**A table of band gap, electron affinity and ionisation energy for films that contain nitrogen**

The band gap, electron affinity and ionisation energy of 14 films that contain nitrogen were calculated with HSEsol in the unnamed code, and the results are collected in the following table. The calculations were done on structures relaxed beforehand with a separate method, PBEsol.

| crystal | crystal structure | film | band gap (eV) | electron affinity (eV) | ionisation energy (eV) |
|---|---|---|---|---|---|
| Y3AlN4(11-20) | R-3m | 6.7 Å | 1.860 | 1.619 | 3.478 |
| NaLi2Sc3N3Cl3(010) | Cm | 10.0 Å | 3.463 | 1.766 | 5.229 |
| Sc3AlN4(010) | C2/m | 6.2 Å | 2.077 | 1.971 | 4.048 |
| YScN2(010) | C2/m | 8.3 Å | 1.157 | 2.200 | 3.357 |
| YSc2InN4(100) | I-4m2 | 11.6 Å | 1.927 | 2.331 | 4.257 |
| Sc4InN5(110) | C2/m | 12.1 Å | 1.728 | 2.730 | 4.458 |
| YSc2N3(001) | Immm | 9.8 Å | 0.994 | 3.192 | 4.186 |
| SiGeN2O(100) | P2_1 | 19.2 Å | 4.527 | 3.217 | 7.744 |
| GaAlN2(11-20) | R3m | 7.8 Å | 3.137 | 3.289 | 6.427 |
| Ga4Sb2AsN(11-20) | – | 8 Å, N at the surface | 0.647 | 4.293 | 4.939 |
| Al2GaInN4(100) | I-4 | 6.8 Å | 0.874 | 4.459 | 5.333 |
| InAlN2(11-20) | R-3m | 6.2 Å | 0.356 | 4.662 | 5.018 |
| InN(10-10) | wurtzite | 12.3 Å | 0.871 | 4.807 | 5.678 |
| YSc2In2N5(100) | C2/m | 18.7 Å | 0.248 | 4.995 | 5.243 |

There is a general tendency for the electron affinity to be smaller in crystals whose band gap is larger, even if not every pair follows it. A case that runs against it is SiGeN2O(100), whose band gap of 4.527 eV exceeds the 1.860 eV of Y3AlN4(11-20), while its electron affinity of 3.217 eV is larger than the value for Y3AlN4(11-20), 1.619 eV.

Of all the crystals in the table, YSc2In2N5(100) has the largest electron affinity, 4.995 eV, and Y3AlN4(11-20) the smallest, 1.619 eV. If we split the table, the 6 crystals that contain indium come to a mean electron affinity of 3.997 eV, and the remaining ones to 2.693 eV.